Elastic constant C11, Poisson's ratio, transverse speed of sound and elastic constant C33 of crystals of space group I4_1/a, calculated values

I computed the elastic constant C11, Poisson's ratio, transverse speed of sound and elastic constant C33 for 11 crystals of space group I4_1/a with PBEsol, using the unnamed plane-wave code, and collect the results in the following table.

\begin{tabular}{lrrrr}
\hline
crystal & C11 (GPa) & Poisson's ratio & transverse speed of sound (km/s) & C33 (GPa) \\
\hline
NbO2 & 372 & 0.3365 & 3.768 & 394.92 \\
HfGeS4 & 178 & 0.3248 & 2.701 & 163.21 \\
HfGeSe4 & 127 & 0.3491 & 1.953 & 132.31 \\
CaWO4 & 144 & 0.3249 & 2.279 & 129.18 \\
WPbO4 & 114 & 0.3465 & 1.732 & 95.33 \\
BaWO4 & 98 & 0.3223 & 1.978 & 83.37 \\
Li4PH & 42 & 0.3002 & 3.452 & 78.08 \\
Li4AsH & 38 & 0.3311 & 2.376 & 71.81 \\
CaWS4 & 70 & 0.3576 & 1.779 & 48.78 \\
WPbS4 & 66 & 0.3710 & 1.405 & 45.22 \\
WPbSe4 & 60 & 0.3902 & 1.102 & 35.21 \\
\hline
\end{tabular}

The Poisson's ratio and the transverse speed of sound tend to move in opposite directions: where the Poisson's ratio is higher, the transverse speed of sound is mostly lower. One counterexample is NbO2 compared with BaWO4. Its Poisson's ratio is higher (0.3365 versus 0.3223), while its transverse speed of sound is higher (3.768 km/s versus 1.978 km/s). Averaged over the 3 crystals that contain lead, the Poisson's ratio is 0.3692. The remaining crystals average 0.3308.